This entry holds the density and mean nearest-neighbour distance of 10 crystals that contain copper, as calculated with PBE in VASP 6.6.1. The mean atomic mass is not a calculated result. It follows directly from the formula.

```
crystal,structure,density (g/cm³),mean atomic mass (u),mean nearest-neighbour distance (Å)
TaCu,WC type,13.0,122,2.80
Cu3Mo,P-6m2,9.0,72,2.60
LiIn2Cu3,P6_3/mmc,6.3,71,2.54
TlCuSe2,I-42d,6.6,106,2.52
Co3Cu,I4/mmm,8.9,60,2.51
Co2Ni3Cu,Cm,8.9,60,2.45
Cu2ZnSnSe4,Amm2,5.4,78,2.45
LaYCuO4,Aem2,6.3,51,2.10
NbCu2SbO6,R-3,6.4,44,2.00
InCuO2,P6_3/mmc,6.1,53,1.94
```

- The density is highest for TaCu, with 13.0 g/cm³, and lowest for Cu2ZnSnSe4, with 5.4 g/cm³.
- Broadly, a larger mean nearest-neighbour distance comes with a higher density in this table, although the pattern is not strict.
- The tendency does not hold for LiIn2Cu3 and Co2Ni3Cu. Although LiIn2Cu3 has the larger mean nearest-neighbour distance, 2.54 Å compared with 2.45 Å, its density of 6.3 g/cm³ is lower than the 8.9 g/cm³ of Co2Ni3Cu.
- Cu2ZnSnSe4 likewise does not follow the pattern when set beside NbCu2SbO6. With 2.45 Å against 2.00 Å, its mean nearest-neighbour distance is larger, while its density is lower: 5.4 g/cm³ for Cu2ZnSnSe4 and 6.4 g/cm³ for NbCu2SbO6.
- Averaged over the 3 crystals that contain oxygen, the density is 6.3 g/cm³. For the rest it is 8.3 g/cm³.